Below are calculated lattice parameter a, Fermi velocity and density for 6 crystals of the NiAs type that contain germanium. The method throughout is PBE, and the code is SIESTA.

\begin{tabular}{lrrr}
\hline
crystal & a (Å) & mean Fermi velocity (×10⁵ m/s) & density (g/cm³) \\
\hline
SiGe & 3.81 & 11.734 & 4.47 \\
TiGe & 3.61 & 3.037 & 5.47 \\
GeSn & 4.16 & 9.465 & 6.17 \\
RhGe & 3.69 & 7.455 & 8.84 \\
TaGe & 3.08 & 5.172 & 12.29 \\
PtGe & 3.88 & 7.058 & 12.46 \\
\hline
\end{tabular}

There is a rough trend in the table: a larger lattice parameter a mostly comes with a higher Fermi velocity. An exception to watch for is TiGe. Its lattice parameter a of 3.61 Å is above the 3.08 Å of TaGe, and still its Fermi velocity (3.037 ×10⁵ m/s) is lower than that of TaGe (5.172 ×10⁵ m/s). Of all the entries, GeSn has the largest lattice parameter a, at 4.16 Å, and TaGe has the smallest, at 3.08 Å.

Keep in mind that volumes from PBE are usually slightly larger than measured ones, which makes the densities slightly too low.